# Minimum direct gap and ionisation energy of films that contain sulfur

Below are the calculated minimum direct gap and ionisation energy of 7 films that contain sulfur. The calculations used TPSS as implemented in VASP. All crystals were first relaxed with PBEsol, and the calculations were then performed on the relaxed structures.

| crystal | crystal structure | film | minimum direct gap (eV) | ionisation energy (eV) |
|---|---|---|---|---|
| Pb3SeS2(10-10) | P-3m1 | 14.6 Å | 0.803 | 4.699 |
| ZnCd2SeS2(100) | I-4m2 | 4.1 Å | 2.164 | 5.613 |
| Ge2TeS(010) | Cm | 10.0 Å | 0.720 | 4.657 |
| Pb2SeS(11-20) | P3m1 | 6.3 Å | 0.671 | 4.564 |
| BeCdSeS(11-20) | R3m | 3.9 Å | 3.053 | 6.296 |
| CdHg2S3(11-20) | P3m1 | 8.3 Å | 1.146 | 5.666 |
| PbS(001) | rock salt | 8.9 Å | 0.993 | 4.349 |

As a rule, though not without exceptions, the ionisation energy is higher for crystals whose minimum direct gap is larger. The comparison of PbS(001) with Ge2TeS(010) runs against the tendency: the minimum direct gap of PbS(001) is larger (0.993 eV against 0.720 eV), whereas its ionisation energy is lower (4.349 eV against 4.657 eV).